## Crystals of space group P-3m1: calculated formation energy, density and volume per atom

Calculations with rev-vdW-DF2 in VASP yielded the formation energy, density and volume per atom of 15 crystals of space group P-3m1, which are listed below. The mean atomic mass is not a calculated quantity but follows directly from the chemical formula.

| crystal | mean atomic mass (u) | formation energy (eV/atom) | density (g/cm³) | volume per atom (Å³) |
|---|---|---|---|---|
| HfWTe3S | 130 | -0.57 | 8.4 | 25.5 |
| Lu2Ge2Te5 | 126 | -0.74 | 6.9 | 30.1 |
| TiTaTe4 | 123 | -0.51 | 7.7 | 26.6 |
| Sn3Te2Se | 115 | -0.36 | 6.3 | 30.6 |
| ScInGe2Te5 | 105 | -0.44 | 6.0 | 29.1 |
| Mo3Te2Se4 | 95 | -0.33 | 7.2 | 22.0 |
| MgTl2C2 | 91 | 1.24 | 8.9 | 17.0 |
| VSn2Se6 | 85 | -0.40 | 5.8 | 24.1 |
| ZrTiSe4 | 76 | -1.24 | 5.4 | 23.1 |
| TiSn2Se4S2 | 74 | -0.65 | 5.1 | 23.9 |
| TiSn3Se4S4 | 71 | -0.61 | 5.0 | 23.7 |
| Ti2PtSe2S4 | 64 | -1.03 | 5.3 | 19.9 |
| ZrVSe2S2 | 61 | -1.18 | 4.8 | 21.2 |
| Sc2Ge2Se3S2 | 60 | -1.11 | 4.5 | 22.2 |
| Cd3H4O5 | 35 | -1.10 | 5.4 | 10.8 |

The largest volume per atom in the table is that of Sn3Te2Se, at 30.6 Å³, whereas Cd3H4O5, at 10.8 Å³, has the smallest. There is a tendency for the volume per atom to increase along with the mean atomic mass: crystals with a higher mean atomic mass mostly have a larger volume per atom. One departure from the trend involves Mo3Te2Se4 and TiSn2Se4S2: Mo3Te2Se4 has the higher mean atomic mass of the two (95 u versus 74 u) but the smaller volume per atom (22.0 Å³ versus 23.9 Å³). Averaged over the 6 crystals that contain tellurium, the volume per atom is 27.3 Å³, and over the others 20.7 Å³.